This table holds calculated volume per atom, density of states near the Fermi level and density for 18 crystals that contain gold. The calculations used PBEsol and were run in VASP.

<table>
<tr><th>crystal</th><th>structure</th><th>volume per atom (Å³)</th><th>DOS within 0.2 eV of the Fermi level (states/eV per atom)</th><th>density (g/cm³)</th></tr>
<tr><td>Cu4Au3</td><td>Imm2</td><td>13.889</td><td>0.3</td><td>14.434</td></tr>
<tr><td>Ni2AuPb</td><td>Heusler</td><td>14.969</td><td>0.6</td><td>14.464</td></tr>
<tr><td>MnAlAu2</td><td>Heusler</td><td>15.577</td><td>0.4</td><td>12.682</td></tr>
<tr><td>AlAu5</td><td>R32</td><td>16.646</td><td>0.3</td><td>16.822</td></tr>
<tr><td>Ag3Au</td><td>I4/mmm</td><td>16.682</td><td>0.3</td><td>12.954</td></tr>
<tr><td>InNi2AuSb</td><td>P3m1</td><td>16.705</td><td>0.4</td><td>10.953</td></tr>
<tr><td>NdAuSO</td><td>P4/nmm</td><td>16.916</td><td>1.6</td><td>9.553</td></tr>
<tr><td>NiAuSn</td><td>I4/mmm</td><td>16.959</td><td>0.7</td><td>12.219</td></tr>
<tr><td>InAg2Au</td><td>P-6m2</td><td>18.122</td><td>0.2</td><td>12.084</td></tr>
<tr><td>InAg7AuSn</td><td>Pm</td><td>18.166</td><td>0.3</td><td>10.837</td></tr>
<tr><td>In2Ag2Au3Si3</td><td>Pm</td><td>18.608</td><td>0.3</td><td>9.999</td></tr>
<tr><td>AgAu2Bi</td><td>F-43m</td><td>19.860</td><td>0.4</td><td>14.858</td></tr>
<tr><td>GaAuSn</td><td>I4mm</td><td>20.085</td><td>0.4</td><td>10.621</td></tr>
<tr><td>CuAu3Sn4</td><td>C2/m</td><td>21.444</td><td>0.3</td><td>10.931</td></tr>
<tr><td>MgAuSn</td><td>P6_3mc</td><td>21.903</td><td>0.3</td><td>8.592</td></tr>
<tr><td>In2Ag2Au3Bi3</td><td>C2/m</td><td>23.662</td><td>0.4</td><td>11.672</td></tr>
<tr><td>Ga2AuBi3</td><td>P6/mmm</td><td>24.801</td><td>0.5</td><td>10.750</td></tr>
<tr><td>Gd2AuSn4</td><td>P-4m2</td><td>25.497</td><td>0.5</td><td>9.177</td></tr>
</table>

A higher density tends to go with a smaller volume per atom. This is a tendency, not a strict rule. The tendency does not hold for In2Ag2Au3Bi3 and NdAuSO. Here In2Ag2Au3Bi3 has the higher density, 11.672 g/cm³ against 9.553 g/cm³, but a larger volume per atom, 23.662 Å³ against 16.916 Å³. Density equals mean atomic mass over volume per atom. For In2Ag2Au3Bi3 the volume is larger, but the mean mass is also larger: 166.3 u compared with 97.3 u for NdAuSO. The mass wins, so In2Ag2Au3Bi3 is denser. Compare InNi2AuSb (density 10.953 g/cm³, volume per atom 16.705 Å³) with Ga2AuBi3 (density 10.750 g/cm³, volume per atom 24.801 Å³). The densities are close, the volumes per atom clearly differ. The mean volume per atom is 22.774 Å³ for crystals that contain bismuth, of which there are 3. For the rest it is 18.145 Å³. The largest volume per atom is found for Gd2AuSn4, with 25.497 Å³. The smallest is found for Cu4Au3, with 13.889 Å³.